### Calculated change in volume per atom and density of states near the Fermi level of selenium-doped crystals

This table gives change in volume per atom and density of states near the Fermi level for 8 selenium-doped crystals, all values calculated with PBE+D3(BJ) in the unnamed code.

| crystal | crystal structure | defect | change in volume (%) | DOS within 0.4 eV of the Fermi level (states/eV per atom) |
|---|---|---|---|---|
| TaS3 | P2_1/m | Se-doped, cell of 48 atoms | 0.594 | 0.124 |
| Sb4As3Br3 | C2/m | Se-doped, cell of 30 atoms | −1.568 | 0.218 |
| Au2IBr | Amm2 | Se-doped, cell of 32 atoms | −1.317 | 0.235 |
| HfNbSnS6 | P3m1 | Se-doped, cell of 36 atoms | 0.562 | 0.243 |
| TiPdMoS6 | Cm | Se-doped, cell of 45 atoms | 0.481 | 0.249 |
| WMoTe4 | P2_1/m | Se-doped, cell of 24 atoms | −0.753 | 0.329 |
| ReSnS4 | P-6m2 | Se-doped, cell of 24 atoms | 0.813 | 0.348 |
| MoTe2 | P2_1/m | Se-doped, cell of 24 atoms | −0.837 | 0.364 |

- Se-doped TaS3 has the lowest density of states near the Fermi level (0.124 states/eV per atom), and Se-doped MoTe2 the highest (0.364 states/eV per atom).
- No consistent connection between change in volume per atom and density of states near the Fermi level appears in the table.
- Averaged over the 3 crystals that contain molybdenum, the density of states near the Fermi level is 0.314 states/eV per atom, compared with 0.234 states/eV per atom for the rest.